# Crystals of space group P-3m1: density and volume per atom

The following table gives the density and volume per atom of 13 crystals of space group P-3m1. The values are results of PBE calculations carried out in VASP 6.6.1. The mean atomic mass is not a calculated result. It follows directly from the chemical formula.

| crystal | density (g/cm³) | mean atomic mass (u) | volume per atom (Å³) |
|---|---|---|---|
| MnH4 | 2.45 | 11.79 | 8.00 |
| GaO3 | 4.46 | 29.43 | 10.96 |
| LaNb2F3 | 5.36 | 63.62 | 19.72 |
| VMo3S8 | 4.12 | 49.61 | 20.02 |
| Ga2BAs3 | 4.92 | 62.50 | 21.09 |
| Sc4Mo | 4.07 | 55.15 | 22.49 |
| Tb4WO | 9.90 | 139.26 | 23.36 |
| CaHfAs2 | 6.48 | 92.10 | 23.59 |
| Ca3Zr2N | 3.63 | 52.78 | 24.16 |
| Ge3Sn2 | 6.19 | 91.06 | 24.42 |
| Pb4H | 10.38 | 165.96 | 26.54 |
| Cd2Te3 | 6.77 | 121.52 | 29.81 |
| Cs2Si3 | 3.26 | 70.02 | 35.67 |

On the whole, the volume per atom is larger where the mean atomic mass is higher. The tendency fails for Tb4WO relative to Cs2Si3: the mean atomic mass is higher for Tb4WO (139.26 u, as against 70.02 u), whereas the volume per atom is smaller (23.36 Å³, as against 35.67 Å³).